### Progress table: band gaps of crystals with the cubic perovskite structure

The table below lists the band gaps I have calculated so far for 10 crystals with the cubic perovskite structure, using LAK in VASP. For the structures I used geometries previously relaxed with PBEsol. Unlike the other columns, the mean atomic mass needs no calculation beyond the formula.

| crystal | band gap (eV) | mean atomic mass (u) |
|---|---|---|
| LaAgO3 | 0.00 | 59 |
| SrMnO3 | 0.00 | 38 |
| AgWO3 | 0.00 | 68 |
| CaCoO3 | 0.00 | 29 |
| CsSnCl3 | 1.03 | 72 |
| LaCrO3 | 1.56 | 48 |
| CsPbI3 | 1.79 | 144 |
| CsPbBr3 | 2.22 | 116 |
| CsPbCl3 | 2.63 | 89 |
| CsPbF3 | 3.15 | 79 |

I see a general tendency for a larger band gap to go with a higher mean atomic mass. I note an exception in CsPbF3 compared with CsPbI3: its band gap is larger (3.15 eV versus 1.79 eV), while its mean atomic mass is lower (79 u versus 144 u).

Another exception comes from LaCrO3 and AgWO3. Although LaCrO3 has the larger band gap of the two (1.56 eV versus 0.00 eV), its mean atomic mass (48 u) is lower than that of AgWO3 (68 u). For the series CsPbF3 3.15 eV, CsPbCl3 2.63 eV, CsPbBr3 2.22 eV, CsPbI3 1.79 eV, in which a single element moves down its group, each step gives a smaller value of band gap. I split the table: the mean band gap is 2.45 eV for the 4 crystals that contain lead and 0.43 eV for the remaining ones.